Crystals that contain germanium and their mean nearest-neighbour distance, maximum zone-centre phonon frequency without LO shift, Young's modulus and formation energy

This page gathers mean nearest-neighbour distance, maximum zone-centre phonon frequency without LO shift, Young's modulus and formation energy for 7 crystals that contain germanium. None of these numbers are measured. They come from SevenNet-l3i5 calculations run in SevenNet.

```
crystal       structure  mean nearest-neighbour distance (Å)  max. phonon at Γ, no LO shift (cm⁻¹)  Young's modulus (GPa)  formation energy (eV/atom)
Cs2GeSnI6          P4/m                                3.249                                 125.9                  18.58                       -1.00
HfGe3Sn4           P3m1                                2.642                                 222.3                  25.28                        0.19
BaMgGe     half-Heusler                                3.182                                 175.1                  32.56                       -0.38
HfSi5Ge6             C2                                2.428                                 361.2                  56.44                        0.14
Ge2SnN4          P2_1/m                                1.883                                 837.8                 136.30                        0.05
FeCo3Ge            Cmcm                                2.359                                 300.7                 140.02                       -0.18
Li2MgGeO4          C2/m                                1.984                                 596.2                 140.17                       -2.11
```

If you compare pairs of crystals, the one with the larger mean nearest-neighbour distance mostly has the lower Young's modulus. Not every pair follows this. For BaMgGe the mean nearest-neighbour distance is 3.182 Å and the Young's modulus is 32.56 GPa. For HfGe3Sn4 they are 2.642 Å and 25.28 GPa. So the larger mean nearest-neighbour distance here comes with the higher Young's modulus. The highest Young's modulus in the table belongs to Li2MgGeO4 (140.17 GPa). The lowest Young's modulus belongs to Cs2GeSnI6 (18.58 GPa).